# Computed minimum optical phonon frequency and volume per atom across crystals of space group P6_3/mmc

Below are 8 crystals of space group P6_3/mmc with their minimum optical phonon frequency and volume per atom, as calculated in UPET with PET-OMat-S.

```
crystal   min. optical phonon at Γ (cm⁻¹)  volume per atom (Å³)
TaPbTe3                            −70.50                  30.4
Hf3Ta2Si                           −98.93                  20.1
LiAlS2                            −201.56                  19.7
InNiAg                             −60.38                  16.9
TiAlAg                              76.00                  16.8
NiPtGe                              14.48                  14.1
NbC                                205.62                  13.4
ScTaC2                              92.74                  11.8
```

The volume per atom ranges from 11.8 Å³ for ScTaC2 up to 30.4 Å³ for TaPbTe3. There is a rough trend that the minimum optical phonon frequency is lower where the volume per atom is larger. TaPbTe3 and LiAlS2 do not follow this. The volume per atom of TaPbTe3 is larger (30.4 Å³ versus 19.7 Å³), but its minimum optical phonon frequency of −70.50 cm⁻¹ is higher than the −201.56 cm⁻¹ of LiAlS2.

Where a phonon frequency in the table is negative, read it as imaginary. It tells us the structure isn't stable in this form.